**Values of surface energy, electron affinity, mean nearest-neighbour distance and ionisation energy for films that contain zinc**

Below are 11 films that contain zinc with their surface energy, electron affinity, mean nearest-neighbour distance and ionisation energy. All values were calculated with PBEsol using the unnamed plane-wave code.

```
crystal           crystal structure    film  surface energy (J/m²)  electron affinity (eV)  mean nearest-neighbour distance (Å)  ionisation energy (eV)
ZnSiO3(11-20)                   R-3   4.8 Å                    1.2                     4.1                                1.765                     7.0
MgZnO2(11-20)                  P3m1   6.5 Å                    1.2                     3.5                                1.905                     5.8
Mg2ZnCdSe4(100)               I-42m  14.8 Å                    1.1                     5.3                                2.457                     5.9
Mg2ZnCdO4(11-20)               P3m1   8.3 Å                    1.1                     4.1                                1.956                     5.7
CaZnBiF(100)                 P4/nmm   8.4 Å                    0.5                     2.6                                2.443                     2.7
ZnSb(001)                      Pbca  12.1 Å                    0.4                     4.5                                2.586                     4.5
Zn3Hg2S5(11-20)                 R3m   5.9 Å                    0.4                     4.3                                2.328                     6.0
Zn5TeSe4(100)                 I-4m2   4.1 Å                    0.3                     3.3                                2.384                     5.4
ZnCdTe2(010)                     Cm   8.8 Å                    0.3                     3.6                                2.639                     5.2
Zn2CdHg2Te5(010)               Imm2   4.5 Å                    0.2                     3.6                                2.650                     5.1
Mg2Zn4Te3S3(010)                 Cm  18.5 Å                    0.2                     3.9                                2.402                     5.3
```

The largest mean nearest-neighbour distance in the table belongs to Zn2CdHg2Te5(010), at 2.650 Å, and the smallest mean nearest-neighbour distance belongs to ZnSiO3(11-20), at 1.765 Å. The mean nearest-neighbour distance and the ionisation energy mostly move in opposite directions, so a larger mean nearest-neighbour distance usually means a lower ionisation energy. Compare Mg2ZnCdSe4(100) with Zn5TeSe4(100). Although the mean nearest-neighbour distance of Mg2ZnCdSe4(100) is larger (2.457 Å against 2.384 Å), its ionisation energy is higher, at 5.9 eV against 5.4 eV. Although the mean nearest-neighbour distance of Mg2ZnCdSe4(100) (2.457 Å) is close to that of CaZnBiF(100) (2.443 Å), the ionisation energy is quite different: 5.9 eV for Mg2ZnCdSe4(100) and 2.7 eV for CaZnBiF(100).